Computed surface energy and band gap across films that contain oxygen

We report the surface energy and band gap of 10 films that contain oxygen, calculated at the WC level with SIESTA.

| crystal | crystal structure | film | surface energy (J/m²) | band gap (eV) |
|---|---|---|---|---|
| NbBO4(110) | I4_1/amd | 8.7 Å | 1.6 | 2.6 |
| Rh2O3(0001) | R-3c | 4.7 Å | 1.5 | 0.0 |
| VO2(001) | P4_2/mnm | 4.2 Å | 1.8 | 0.0 |
| TiWO4(100) | I-4m2 | 5.8 Å | 1.6 | 0.0 |
| Ti2O3(0001) | R-3c | 9.3 Å | 2.0 | 0.0 |
| HfTiO4(100) | I-4m2 | 5.9 Å | 0.9 | 2.5 |
| Ag2O(111) | Pn-3m | 8.1 Å | 0.7 | 0.6 |
| Y2Si3N4O3(100) | P-42_1m | 7.6 Å | 2.7 | 1.4 |
| LiAlO2(001) | P4_12_12 | 6.3 Å | 1.8 | 3.8 |
| MoO2(001) | P4_2/mnm | 6.7 Å | 1.7 | 0.0 |

Within this table, band gap gives little indication of surface energy. With 2.7 J/m², the surface energy of Y2Si3N4O3(100) is the highest in the set. At the other end, Ag2O(111) has 0.7 J/m².